In this section we look at 10 crystals with the rock-salt structure, whose Poisson's ratio and density of states near the Fermi level were calculated with optB86b-vdW in VASP and are given in the table below. Unlike the other columns, the mean atomic mass is not calculated but simply read off from the formula.

```
crystal	Poisson's ratio	mean atomic mass (u)	DOS within 0.2 eV of the Fermi level (states/eV per atom)
NbGe	0.34	83	0.78
SnBi	0.30	164	0.59
SnSb	0.29	120	0.48
HfN	0.26	96	0.31
ZrGe	0.31	82	0.25
YBi	0.26	149	0.15
YSb	0.26	105	0.14
YAs	0.23	82	0.11
YP	0.22	60	0.11
InN	0.25	64	0.01
```

The Poisson's ratio is highest for NbGe, where it reaches 0.34, and lowest for YP, where it comes to 0.22. On the whole, crystals with a higher Poisson's ratio also tend to have a higher density of states near the Fermi level, although the trend is not without exceptions.

ZrGe is one case that doesn't fit. Its Poisson's ratio of 0.31 is higher than the 0.29 of SnSb. Its density of states near the Fermi level of 0.25 states/eV per atom is lower than the 0.48 states/eV per atom of SnSb. Averaging over the 4 crystals that contain yttrium, we obtain a Poisson's ratio of 0.24, whereas the rest of the table gives 0.29.